**Maximum shift of a host atom and defect formation energy of copper interstitials in crystals that contain sulfur**

The table lists the maximum shift of a host atom and defect formation energy of 8 copper interstitials in crystals that contain sulfur, calculated with MACE-MPA-0+D3(BJ) in MACE.

```
crystal    crystal structure                                                                     defect  max. shift of a host atom (Å)  defect formation energy (eV)
LiYS2                   R-3m                                          Cu interstitial, cell of 29 atoms                           0.29                          1.20
Ga8Se5S3                P3m1                                          Cu interstitial, cell of 49 atoms                           0.21                          0.96
Ga4Se3S                 P3m1                                          Cu interstitial, cell of 33 atoms                           0.21                          0.92
W2TeS3                  P3m1                                          Cu interstitial, cell of 25 atoms                           0.21                          0.84
W2SeS3                  P3m1  Cu interstitial, +1% biaxial strain in the (0001) plane, cell of 25 atoms                           0.16                          0.65
W3MoSe3S5               P3m1                                          Cu interstitial, cell of 37 atoms                           0.24                          0.59
HfSeS                   P3m1                                          Cu interstitial, cell of 37 atoms                           0.08                          0.20
Hf3Se2S4               P-3m1                                          Cu interstitial, cell of 37 atoms                           0.11                         -0.03
```

Crystals with a higher defect formation energy mostly had a larger maximum shift of a host atom as well. One exception was the Cu interstitial in Ga8Se5S3: its defect formation energy was higher than that of the Cu interstitial in W3MoSe3S5 (0.96 eV against 0.59 eV), yet its maximum shift of a host atom was smaller (0.21 Å against 0.24 Å). Of all entries, the defect formation energy of the Cu interstitial in LiYS2 was highest (1.20 eV), and that of the Cu interstitial in Hf3Se2S4 was lowest (-0.03 eV). Only neutral defects were considered, with energies for atoms exchanged with the pure elements.